### Maximum atomic spin moment and band gap of films that contain oxygen

Calculations with HSE03 in the unnamed plane-wave code gave maximum atomic spin moment and band gap for 7 films that contain oxygen, as tabulated below. Structural relaxation was done separately, with PBEsol, before these runs.

```
crystal               crystal structure                     film  max. spin moment of an atom (μB)  band gap (eV)
Nb2VWO8(010)                       Cmm2                    3.4 Å                               1.9            0.0
Ti3SeO5(110)                          –  10 Å, Se at the surface                               0.3            0.0
Li10V3Al5Co2O20(100)                  –  10 Å, Co at the surface                               2.5            0.4
Zn2CuPbO4(110)                        –   8 Å, Pb at the surface                               0.6            1.6
Zn2CuGeO4(110)                        –   8 Å, Ge at the surface                               0.7            2.3
Li2VAlO4(100)                         –   10 Å, V at the surface                               1.5            2.7
MgZn2CuO4(110)                        –   8 Å, Mg at the surface                               0.7            2.8
```

Maximum atomic spin moment does not follow band gap in any clear way across this table. The 3 crystals that contain copper have a mean band gap of 2.2 eV. The others average 0.8 eV.